**Crystals of space group I-4 compared by elastic constant C11, formation energy and basal-plane lattice thermal conductivity at 300 K**

Below are the elastic constant C11, formation energy and basal-plane lattice thermal conductivity at 300 K of 6 crystals of space group I-4. They come from PET-OMat-S calculations in UPET.

| crystal | C11 (GPa) | formation energy (eV/atom) | basal-plane lattice thermal conductivity at 300 K (W/(m K)) |
|---|---|---|---|
| Hg2GeSnAs4 | 70.94 | 0.02 | 1 |
| ZnCu2GeSe4 | 84.17 | -0.36 | 5 |
| LiBePS4 | 63.70 | -0.74 | 7 |
| Al2GaBN4 | 348.95 | -1.00 | 60 |
| ScAl2GaN4 | 236.96 | -1.21 | 43 |
| Sc2AlGaN4 | 212.43 | -1.26 | 38 |

Crystals with a higher elastic constant C11 tend to have a higher basal-plane lattice thermal conductivity at 300 K. An exception is Hg2GeSnAs4. Its elastic constant C11 of 70.94 GPa is higher than the 63.70 GPa of LiBePS4. Its basal-plane lattice thermal conductivity at 300 K of 1 W/(m K) is lower than the 7 W/(m K) of LiBePS4. For the 3 crystals that contain gallium, the elastic constant C11 averages 266.11 GPa. The remaining crystals average 72.94 GPa. Al2GaBN4 has the highest elastic constant C11, 348.95 GPa. LiBePS4 has the lowest elastic constant C11, 63.70 GPa.